# Table of longitudinal speed of sound, volume per atom and transverse speed of sound for crystals that contain cadmium

The table below lists longitudinal speed of sound, volume per atom and transverse speed of sound for 14 crystals that contain cadmium, calculated with CHGNet 0.3.0 in the chgnet package. Unlike the other columns, mean atomic mass follows from the formula alone.

| crystal | longitudinal speed of sound (km/s) | volume per atom (Å³) | mean atomic mass (u) | transverse speed of sound (km/s) |
|---|---|---|---|---|
| Mg2Cd3Te5 (I-4m2) | 2.94 | 35.47 | 102 | 0.9 |
| ZnCd3Se4 (P-43m) | 3.20 | 28.18 | 90 | 1.0 |
| Cd2SeS (P-4m2) | 3.42 | 27.96 | 84 | 1.2 |
| BaCd2P2 (P-3m1) | 3.00 | 26.36 | 85 | 1.4 |
| CdO (wurtzite) | 4.28 | 17.10 | 64 | 1.6 |
| Cd5CoO6 (P3m1) | 4.42 | 16.25 | 60 | 1.9 |
| ZnCd5O6 (P31m) | 4.33 | 16.18 | 60 | 1.8 |
| MgCd2O3 (P3m1) | 4.47 | 15.52 | 50 | 1.6 |
| MgCd2CoO4 (R3m) | 4.70 | 14.54 | 47 | 2.0 |
| Zn2CdO3 (Cmc2_1) | 5.02 | 13.76 | 49 | 2.2 |
| CdCoO2 (P4/mmm) | 5.49 | 11.84 | 51 | 2.3 |
| CdNiO2 (R-3m) | 4.46 | 11.49 | 51 | 1.7 |
| ZnCdNi4O8 (I-4m2) | 4.96 | 11.00 | 39 | 2.1 |
| Mg3CdO4 (Pm-3m) | 6.47 | 10.97 | 31 | 3.2 |

Crystals with a higher transverse speed of sound mostly have a higher longitudinal speed of sound as well. ZnCd5O6 and MgCd2O3 run against this tendency. ZnCd5O6 has the higher transverse speed of sound, 1.8 km/s against 1.6 km/s, yet its longitudinal speed of sound is lower: 4.33 km/s against 4.47 km/s. Mean transverse speed of sound is 2.0 km/s for the 10 crystals that contain oxygen and 1.1 km/s for the rest. The highest transverse speed of sound in the table belongs to Mg3CdO4 at 3.2 km/s, the lowest to Mg2Cd3Te5 at 0.9 km/s.